## Calculated effective hole mass, volume per atom and band gap of crystals that contain lithium

The table below lists the effective hole mass, volume per atom and band gap of 17 crystals that contain lithium, calculated with PBEsol in VASP. The mean atomic mass in the table is not a calculated result but follows directly from the chemical formula.

<table>
<tr><th>crystal</th><th>hole mass (mₑ)</th><th>volume per atom (Å³)</th><th>band gap (eV)</th><th>mean atomic mass (u)</th></tr>
<tr><td>Li8PH2N (I-4)</td><td>1.675</td><td>11.750</td><td>1.4</td><td>9</td></tr>
<tr><td>LiN3 (R-3m)</td><td>2.039</td><td>10.852</td><td>3.6</td><td>12</td></tr>
<tr><td>LiBS2 (I-42d)</td><td>0.476</td><td>14.489</td><td>2.2</td><td>20</td></tr>
<tr><td>Li6SeS2 (I4/mmm)</td><td>0.693</td><td>15.864</td><td>3.0</td><td>21</td></tr>
<tr><td>LiScO2 (P6_3/mmc)</td><td>1.121</td><td>12.400</td><td>3.7</td><td>21</td></tr>
<tr><td>LiGaSiO4 (C2/m)</td><td>1.628</td><td>9.454</td><td>3.5</td><td>24</td></tr>
<tr><td>Li2CuPS4 (I-4)</td><td>1.155</td><td>18.254</td><td>2.1</td><td>30</td></tr>
<tr><td>Li9Sb2As (Immm)</td><td>0.296</td><td>16.130</td><td>0.8</td><td>32</td></tr>
<tr><td>LiScZr2O6 (C2/m)</td><td>1.374</td><td>14.352</td><td>3.4</td><td>33</td></tr>
<tr><td>SrLiAl3P4 (P-43m)</td><td>1.232</td><td>22.212</td><td>1.4</td><td>33</td></tr>
<tr><td>Na3LiGa4S8 (P-4)</td><td>0.630</td><td>22.000</td><td>2.7</td><td>38</td></tr>
<tr><td>Sr3LiAsO6 (R-3c)</td><td>1.984</td><td>12.947</td><td>3.0</td><td>40</td></tr>
<tr><td>LiCu7O4 (P2/m)</td><td>0.441</td><td>12.524</td><td>0.8</td><td>43</td></tr>
<tr><td>Li4MgZn3As4 (P-43m)</td><td>0.151</td><td>17.587</td><td>0.8</td><td>46</td></tr>
<tr><td>LiAlCd2Se4 (I-42m)</td><td>0.358</td><td>25.529</td><td>1.6</td><td>72</td></tr>
<tr><td>LiLu4ScS8 (F-43m)</td><td>0.683</td><td>22.871</td><td>2.0</td><td>72</td></tr>
<tr><td>Rb3LiI4 (Pm-3m)</td><td>0.950</td><td>44.526</td><td>3.2</td><td>96</td></tr>
</table>

- Rb3LiI4 tops the table for volume per atom with 44.526 Å³, while LiGaSiO4 comes last with 9.454 Å³.
- Crystals with a higher mean atomic mass generally have a larger volume per atom as well, although the trend is not without exceptions.
- LiCu7O4 and Li2CuPS4 go against this tendency. LiCu7O4 has the higher mean atomic mass (43 u against 30 u), yet its volume per atom is smaller (12.524 Å³ against 18.254 Å³).
- The mean volume per atom is 12.335 Å³ among the 5 crystals that contain oxygen and 20.172 Å³ among the rest.